The band gap, effective hole mass and static permittivity listed here for 9 crystals of space group C2/m are calculated values (PBEsol, the unnamed code). Whether each of these crystals can actually be made is not settled by such calculations, and some are purely hypothetical.

\begin{tabular}{lrrr}
\hline
crystal & band gap (eV) & hole mass (mₑ) & static relative permittivity \\
\hline
Al2O3 & 4.54 & 4.152 & 8.9 \\
ScAl3Ga2N6 & 2.87 & 0.634 & 32.7 \\
CaMgSe2 & 2.07 & 0.389 & 9.6 \\
YAl4N5 & 1.75 & 0.501 & 31.5 \\
TiSi3O8 & 1.74 & 1.476 & 26.0 \\
Sc2Al3GaN6 & 1.65 & 0.516 & 32.7 \\
SiGe4SnN8 & 1.45 & 0.767 & 15.9 \\
Sc4AlGaN6 & 0.63 & 0.432 & 71.4 \\
Sc3Al2N5 & 0.49 & 0.419 & 43.4 \\
\hline
\end{tabular}

Sc4AlGaN6 has the highest static permittivity in the table (71.4), and Al2O3 has the lowest static permittivity (8.9). Sorting by static permittivity roughly reverses the order by band gap, with smaller band gaps mostly among crystals of higher static permittivity. An exception: ScAl3Ga2N6 has a higher static permittivity than SiGe4SnN8 (32.7 against 15.9), yet its band gap is larger (2.87 eV against 1.45 eV). Averaged over the 4 crystals that contain scandium, the static permittivity is 45.1, against 18.4 for the rest.